Films with (11-20) faces, surface energy, ionisation energy and band gap from calculation

Calculations with PBEsol in Quantum ESPRESSO 7.5 give the surface energy, ionisation energy and band gap of the 7 films with (11-20) faces shown in the table.

```
crystal            crystal structure   film  surface energy (J/m²)  ionisation energy (eV)  band gap (eV)
BaCaF4(11-20)                   R-3m  4.1 Å                  0.340                    6.90           5.86
ScGaHgO4(11-20)                  R3m  6.7 Å                  0.693                    6.35           1.67
ZnCd4Te4Se(11-20)                R3m  8.9 Å                  0.260                    5.34           1.39
Pb2SeS(11-20)                   P3m1  8.4 Å                  0.341                    4.48           0.77
Al2In3P5(11-20)                  R3m  6.1 Å                  0.808                    5.43           0.54
CdGeAsP(11-20)                   R3m  8.2 Å                  0.471                    5.08           0.44
InCuSe2(11-20)                   R3m  8.2 Å                  0.348                    4.84           0.32
```

Ionisation energy and band gap tend to rise together, a higher ionisation energy mostly going with a larger band gap. CdGeAsP(11-20) departs from this: its ionisation energy is higher than that of Pb2SeS(11-20) (5.08 eV against 4.48 eV), yet its band gap is smaller (0.44 eV against 0.77 eV). Of the crystals listed, BaCaF4(11-20) has the largest band gap (5.86 eV) and InCuSe2(11-20) the smallest band gap (0.32 eV).